### Calculated formation energy, density of states near the Fermi level and density of crystals of space group P-3m1 that contain carbon

The following table contains calculated formation energy, density of states near the Fermi level and density for 9 crystals of space group P-3m1 that contain carbon. The calculations were done with LDA in SIESTA 5.4.2.

```
crystal  formation energy (eV/atom)  DOS within 0.2 eV of the Fermi level (states/eV per atom)  density (g/cm³)
NbAlSiC                       −0.05                                                       0.43              5.0
TiNbAlC                       −0.70                                                       0.30              5.4
TiAlMoC                       −0.54                                                       0.30              5.8
Nb2CS2                        −1.14                                                       0.26              5.7
NbAlWC                        −0.32                                                       0.39              9.7
TiAlWC                        −0.46                                                       0.33              8.6
TiCrAlC                       −0.50                                                       0.46              4.8
GaCCl                         −0.21                                                       0.12              4.4
HfNbAlC                       −0.68                                                       0.31              8.6
```

The density and the formation energy do not appear to be related in any clear way here.